Crystals of space group P6_3/mmc that contain oxygen: minimum direct gaps

Here you will find calculated values of the minimum direct gaps for 6 crystals of space group P6_3/mmc that contain oxygen. The calculations were done with G0W0@PBEsol in VASP 6.6.1. Before these calculations, all structures were relaxed with a different method, PBE. The mean atomic mass depends only on the formula and is listed for reference, not as a calculated result.

\begin{tabular}{lrr}
\hline
crystal & mean atomic mass (u) & minimum direct gap (eV) \\
\hline
InCuO2 & 52.59 & 1.6 \\
GaInO3 & 46.51 & 2.7 \\
GaAgO2 & 52.40 & 2.8 \\
ScInO3 & 41.55 & 3.4 \\
AlInO3 & 37.96 & 4.1 \\
YScO3 & 36.37 & 5.4 \\
\hline
\end{tabular}

Crystals with a higher mean atomic mass mostly have a smaller minimum direct gap, though not in every case. GaAgO2 and GaInO3 go against this tendency. The mean atomic mass of GaAgO2 (52.40 u) is higher than that of GaInO3 (46.51 u), yet its minimum direct gap (2.8 eV) is larger than the minimum direct gap of GaInO3 (2.7 eV).